**Overview of the calculated Fermi velocity and lattice parameter a of crystals with the half-Heusler structure**

For 9 crystals with the half-Heusler structure, the Fermi velocity and lattice parameter a were calculated with WC using GPAW, and the results are given in the table.

```
crystal  mean Fermi velocity (×10⁵ m/s)   a (Å)
InAuSn                           10.663  6.6091
InCuSn                           11.588  6.3219
InNiSn                            9.277  6.1419
TiMoSi                            2.237  5.9177
TaNiSi                            3.798  5.6234
NbNiSi                            3.151  5.6217
VNiSi                             1.412  5.4371
ZnAgN                             3.043  5.4028
ZnCuN                             2.385  5.0588
```

A broad positive relation between Fermi velocity and lattice parameter a is seen: the crystals with a higher Fermi velocity mostly show a larger lattice parameter a. An exception to this tendency is provided by NbNiSi and TiMoSi: NbNiSi has the higher Fermi velocity of the two (3.151 ×10⁵ m/s against 2.237 ×10⁵ m/s), yet its lattice parameter a (5.6217 Å) is smaller than that of TiMoSi (5.9177 Å). Likewise, the Fermi velocity of ZnCuN is higher than that of VNiSi (2.385 ×10⁵ m/s compared with 1.412 ×10⁵ m/s), whereas its lattice parameter a is smaller (5.0588 Å against 5.4371 Å).